The band gap and density of crystals that contain oxygen

Using r2SCAN+D3(BJ)-ATM in the unnamed code, we obtain the band gap and density of 11 crystals that contain oxygen. The table below lists the results. Whether every crystal in this list can be made remains open, since calculations like these do not address it. Some are known only on paper.

```
crystal     structure  band gap (eV)  density (g/cm³)
SiO2           rutile           6.60            4.291
MgAl2O4        spinel           6.26            3.600
RbBrO3            R3m           4.33            4.026
YScTaNbO8          P2           4.19            6.176
NbGaO4           P2/c           3.61            5.946
CaTiO3         I4/mcm           2.76            4.068
HfTiO4         P2_1/c           2.56            7.051
K2TaNbO6           Pm           2.49            5.830
In2O3            Pbcn           1.62            7.515
Sr2CaRu3O9     P4/mmm           0.00            6.110
LaTiO3           Pnma           0.00            6.394
```

YScTaNbO8 and Sr2CaRu3O9 have nearly the same density, 6.176 g/cm³ and 6.110 g/cm³, but their band gap differs clearly: 4.19 eV against 0.00 eV. The density and the band gap largely run against each other: a higher density usually comes with a smaller band gap. The tendency does not hold for YScTaNbO8 and K2TaNbO6. With 6.176 g/cm³ against 5.830 g/cm³, YScTaNbO8 has the higher density, yet its band gap is larger: 4.19 eV against 2.49 eV.